# Results for crystals of three elements: effective electron mass and elastic constant C13

optB88-vdW calculations in CP2K 2026.2 give the effective electron mass and elastic constant C13 shown below for 14 crystals of three elements.

```
crystal   structure  electron mass (mₑ)  C13 (GPa)
As2Te2Se       R-3m               0.083       20.5
HfSnS4        P-3m1               0.469       12.5
BaZrS3         P3m1               0.899       46.0
ScInN2         P3m1               0.202       96.1
GaAlSb2       P-4m2               0.024       32.5
GaInS2        P-6m2               0.143       11.0
CsBiS2         R-3m               0.231       29.0
PtSnS4        P-3m1               0.417       22.4
BaTiS3         P3m1               0.962       46.1
CsLaTe2        R-3m               0.558       19.0
ZnGeP2        I-42d               0.082       50.2
Hf2CN4        P-3m1               1.039      118.4
Hf3SeS5          R3               0.577       11.6
LiTaSe2    P6_3/mmc               0.488       37.6
```

Across these crystals, the elastic constant C13 says little about the effective electron mass. The largest effective electron mass belongs to Hf2CN4 (1.039 mₑ), the smallest to GaAlSb2 (0.024 mₑ).